## Calculated degree of spin polarisation near the Fermi level, density of states near the Fermi level and maximum atomic spin moment of crystals that contain nickel

We compute the degree of spin polarisation near the Fermi level, density of states near the Fermi level and maximum atomic spin moment of 10 crystals that contain nickel with r2SCAN-L, using VASP 6.6.1, and collect the results in the table below. The crystal structures come from a prior relaxation with PBEsol.

| crystal | degree of spin polarisation (%) | DOS within 0.2 eV of the Fermi level (states/eV per atom) | max. spin moment of an atom (μB) |
|---|---|---|---|
| CoNi4 (C2/m) | 75.26 | 1.204 | 1.75 |
| CoNi2 (P-3m1) | 73.73 | 1.112 | 1.74 |
| CoNi5 (C2/m) | 73.68 | 1.137 | 1.76 |
| Co3Ni2 (P-3m1) | 72.48 | 1.036 | 1.70 |
| FeCo2Ni (P4/mmm) | 63.02 | 0.805 | 2.70 |
| MnNiSn (P6_3/mmc) | 38.42 | 0.600 | 3.40 |
| MnGaNi (P6_3/mmc) | 34.94 | 0.574 | 3.17 |
| MnNiGe (P6_3/mmc) | 18.56 | 0.646 | 2.94 |
| MnGaNi2 (I4/mmm) | 10.62 | 0.391 | 3.39 |
| MnNiSi (P6_3/mmc) | 5.10 | 0.503 | 2.59 |

The largest maximum atomic spin moment belongs to MnNiSn (3.40 μB) and the smallest maximum atomic spin moment to Co3Ni2 (1.70 μB). The density of states near the Fermi level and the maximum atomic spin moment run in opposite directions: where the density of states near the Fermi level is higher, the maximum atomic spin moment is usually smaller. One exception is CoNi4: its density of states near the Fermi level is higher than that of Co3Ni2 (1.204 states/eV per atom against 1.036 states/eV per atom), yet its maximum atomic spin moment is larger (1.75 μB against 1.70 μB). Averaged over the 5 crystals that contain manganese, the maximum atomic spin moment is 3.10 μB. The other crystals give a mean of 1.93 μB.